**Surface energy and mean nearest-neighbour distance of films that contain iron**

The table lists surface energy and mean nearest-neighbour distance for 19 films that contain iron, calculated with SevenNet-l3i5 in SevenNet 0.13.0.

```
crystal         crystal structure    film  surface energy (J/m²)  mean nearest-neighbour distance (Å)
FeB4(001)                    Pnnm   4.5 Å                    3.3                               1.7060
FeNi3B4(010)                 Amm2   5.7 Å                    2.2                               1.8999
MgFeB4(11-20)              P6/mmm   9.0 Å                    1.5                               1.9018
Fe4B3(001)                   C2/c   3.7 Å                    3.2                               1.9306
Fe3C2(110)                 I4/mmm   4.0 Å                    0.6                               1.9448
FeTeS(100)                 Pmn2_1   3.6 Å                    0.4                               2.2657
MnFeSeS(11-20)                R3m   7.0 Å                    0.3                               2.3488
Fe3Si(110)                  Fm-3m   5.9 Å                    1.5                               2.3845
Fe2CoPt(001)                 Cmcm   6.1 Å                    2.2                               2.3882
FeCo2Si(110)              Heusler   3.9 Å                    2.0                               2.3970
FeTe2(001)                   Pnnm   5.8 Å                    0.6                               2.4293
Fe3CoNiPd(010)                 Cm   7.2 Å                    2.3                               2.4310
ScTaFeRu(110)                P4mm   4.4 Å                    1.5                               2.4354
Fe2CoNi(100)               I4/mmm   5.5 Å                    2.9                               2.4472
LiFeAs(100)                P4/nmm   5.7 Å                    1.0                               2.4698
FeNi3(111)             Cu3Au type   8.1 Å                    1.9                               2.4716
Fe2NiPt(110)                 Pmmm   6.4 Å                    2.3                               2.4843
Fe2As(001)                 P4/nmm  11.6 Å                    0.5                               2.5094
FeAgAs(001)                P4/nmm  12.2 Å                    0.4                               2.5270
```

Here the mean nearest-neighbour distance says little about the surface energy. Fe2NiPt(110) and Fe2As(001) match in mean nearest-neighbour distance (2.4843 Å against 2.5094 Å) but not in surface energy (2.3 J/m² against 0.5 J/m²).